Computed maximum shift of a host atom and outward shift of the neighbours for point defects in crystals that contain antimony

Calculated values of the maximum shift of a host atom and outward shift of the neighbours for 9 point defects in crystals that contain antimony are summarized below. The calculations used rVV10 as implemented in the unnamed plane-wave code.

| crystal | crystal structure | defect | max. shift of a host atom (Å) | mean outward shift of neighbours (Å) |
|---|---|---|---|---|
| GeBiSbTe4 | R3m | Te-on-Ge antisite, cell of 28 atoms | 0.377 | 0.33 |
| In3GeSbSe7 | P3m1 | Se vacancy (site 4 of 7), cell of 35 atoms | 0.244 | 0.24 |
| GeSb2Te2S2 | R3m | Sb vacancy (site 1 of 2), cell of 27 atoms | 0.321 | 0.02 |
| GeSb2S4 | R3m | Ge-on-Sb antisite (site 1 of 2), cell of 28 atoms | 0.246 | -0.01 |
| Ge2Sb2Te5 | P-3m1 | Sb vacancy, cell of 35 atoms | 0.279 | -0.04 |
| AlGe2SbTe5 | P3m1 | Te vacancy (next to 3 Ge and 3 Sb), cell of 35 atoms | 0.302 | -0.04 |
| GaGe2SbTe5 | P3m1 | Ge-on-Sb antisite, cell of 36 atoms | 0.208 | -0.04 |
| GeBi2Sb2S7 | P3m1 | Ge-on-S antisite (site 7 of 7), cell of 36 atoms | 0.233 | -0.08 |
| MnSbS3 | R-3 | S-on-Sb antisite, cell of 30 atoms | 0.187 | -0.18 |

The outward shift of the neighbours ranges from -0.18 Å for the S-on-Sb antisite in MnSbS3 to 0.33 Å for the Te-on-Ge antisite in GeBiSbTe4. Crystals with a larger maximum shift of a host atom tend to have a larger outward shift of the neighbours as well, although the trend is not strict.

The Te vacancy in AlGe2SbTe5 runs against this trend. Its maximum shift of a host atom is larger than that of the Se vacancy in In3GeSbSe7 (0.302 Å against 0.244 Å), yet its outward shift of the neighbours is smaller (-0.04 Å against 0.24 Å). A mean outward shift of the neighbours of -0.06 Å is found for the 4 crystals that contain sulfur, compared with 0.09 Å for the rest. A similar maximum shift of a host atom does not imply a similar outward shift of the neighbours, as the Se vacancy in In3GeSbSe7 and the Ge-on-Sb antisite in GeSb2S4 show: 0.244 Å and 0.246 Å in maximum shift of a host atom, but 0.24 Å and -0.01 Å in outward shift of the neighbours.